## Young's modulus, elastic constant C11 and elastic constant C44 for crystals of space group P3m1

Listed here are 17 crystals of space group P3m1 with their Young's modulus, elastic constant C11 and elastic constant C44. All values were calculated with PET-OMAD-S+D3(BJ) in UPET.

| crystal | Young's modulus (GPa) | C11 (GPa) | C44 (GPa) |
|---|---|---|---|
| ZnCdTe2 | 47.64 | 71 | 15.41 |
| Sc5In3N8 | 173.39 | 229 | 104.25 |
| Al3GaTe2SeS | 41.66 | 79 | 8.98 |
| AlIn2As3 | 71.72 | 105 | 23.87 |
| MgZnSe2 | 44.90 | 80 | 12.31 |
| AlGa2P3 | 112.57 | 154 | 38.24 |
| AlGaInP3 | 94.92 | 133 | 31.42 |
| Sc2AlGaN4 | 157.89 | 259 | 58.13 |
| In2SbP | 52.78 | 81 | 15.50 |
| AlGa2Sb3 | 69.02 | 96 | 23.38 |
| AlGa2As3 | 94.67 | 128 | 32.36 |
| Y2Al3GaN6 | 312.22 | 412 | 108.30 |
| Zn2NCl | 41.82 | 138 | 3.97 |
| Ga2AsP | 104.09 | 138 | 33.31 |
| Zn2Cd2TeS3 | 49.82 | 81 | 15.99 |
| GaInSb2 | 56.44 | 77 | 18.67 |
| AlGa2N3 | 265.64 | 364 | 90.03 |

Where the Young's modulus is higher, the elastic constant C11 is in most cases higher too. For GaInSb2 and Zn2NCl, the tendency is reversed. Although GaInSb2 has the higher Young's modulus (56.44 GPa against 41.82 GPa), its elastic constant C11 of 77 GPa is lower than that of Zn2NCl, 138 GPa. Of all entries, Y2Al3GaN6 has the highest elastic constant C11 (412 GPa) and ZnCdTe2 the lowest (71 GPa). The 5 crystals that contain nitrogen have a mean elastic constant C11 of 280 GPa, while the others average 102 GPa.